# A table of Fermi velocity and density of states near the Fermi level for crystals of space group P-6m2

For 17 crystals of space group P-6m2, the Fermi velocity and density of states near the Fermi level were calculated with LAK using VASP, and the results are collected in the following table. All structures had already been relaxed with PBE. The calculations here used those structures. Unlike the other columns, the mean atomic mass needs no calculation. The formula gives it.

| crystal | mean atomic mass (u) | mean Fermi velocity (×10⁵ m/s) | DOS within 0.2 eV of the Fermi level (states/eV per atom) |
|---|---|---|---|
| LaGePb | 139.6 | 5.78 | 0.556 |
| Hg2AsF | 123.8 | 6.32 | 0.256 |
| Pd2TeSe | 104.9 | 5.00 | 0.524 |
| HfWN2 | 97.6 | 6.23 | 0.391 |
| FeNi2Pt | 92.1 | 3.03 | 1.105 |
| Fe2BiP | 87.9 | 4.05 | 0.723 |
| TaNbN2 | 75.5 | 4.21 | 0.157 |
| HfNbN2 | 74.9 | 5.56 | 0.486 |
| ZrHfN2 | 74.4 | 6.53 | 0.238 |
| OsBC | 71.0 | 5.59 | 0.617 |
| Co2NiRu | 69.4 | 2.98 | 1.002 |
| HfVN2 | 64.4 | 3.16 | 0.468 |
| NbMoN2 | 54.2 | 4.61 | 0.467 |
| ZrMoN2 | 53.8 | 2.11 | 0.170 |
| NbCrN2 | 43.2 | 1.84 | 0.501 |
| ZrTiN2 | 41.8 | 3.02 | 0.497 |
| CoBC | 27.3 | 2.99 | 0.376 |

There is a trend here. As the Fermi velocity goes up, the mean atomic mass tends to go up too. Expect some exceptions. Not every pair follows the trend. For ZrHfN2 the Fermi velocity is 6.53 ×10⁵ m/s and the mean atomic mass is 74.4 u. For Pd2TeSe they are 5.00 ×10⁵ m/s and 104.9 u. So ZrHfN2 has the higher Fermi velocity, but its mean atomic mass is lower.